# Table of volume per atom and density for crystals that contain molybdenum

Below are volume per atom and density for 8 crystals that contain molybdenum. They come from calculations with CHGNet 0.3.0, carried out in the chgnet package. The mean atomic mass is not a calculated result. It follows directly from the formula.

<table>
<tr><th>crystal</th><th>structure</th><th>volume per atom (Å³)</th><th>density (g/cm³)</th><th>mean atomic mass (u)</th></tr>
<tr><td>WMo</td><td>CsCl type</td><td>16.04</td><td>14.5</td><td>139.9</td></tr>
<tr><td>ZrWMo4N6</td><td>P3m1</td><td>10.56</td><td>9.7</td><td>61.9</td></tr>
<tr><td>MoN</td><td>rock salt</td><td>10.34</td><td>8.8</td><td>55.0</td></tr>
<tr><td>ZrMoC2</td><td>R-3m</td><td>11.65</td><td>7.5</td><td>52.8</td></tr>
<tr><td>AlMoGe</td><td>P3_212</td><td>15.26</td><td>7.1</td><td>65.2</td></tr>
<tr><td>WMoO5</td><td>I4mm</td><td>18.46</td><td>4.6</td><td>51.4</td></tr>
<tr><td>HfMoO5</td><td>I4mm</td><td>19.42</td><td>4.3</td><td>50.6</td></tr>
<tr><td>Na2MoO4</td><td>spinel</td><td>14.11</td><td>3.5</td><td>29.4</td></tr>
</table>

Of all entries, WMo shows the highest density (14.5 g/cm³) and Na2MoO4 the lowest (3.5 g/cm³). There is a tendency for mean atomic mass and density to go up together, with some exceptions. AlMoGe and MoN go against this tendency. AlMoGe has the higher mean atomic mass (65.2 u against 55.0 u), yet its density is lower (7.1 g/cm³ against 8.8 g/cm³). One might expect AlMoGe to be denser than MoN, given its heavier atoms. It is less dense because its atoms take up more room: 15.26 Å³ per atom versus 10.34 Å³. With density being mean atomic mass over volume per atom, that is the full explanation. Among the 3 crystals that contain oxygen, the mean density is 4.1 g/cm³, compared with 9.5 g/cm³ for the remaining ones.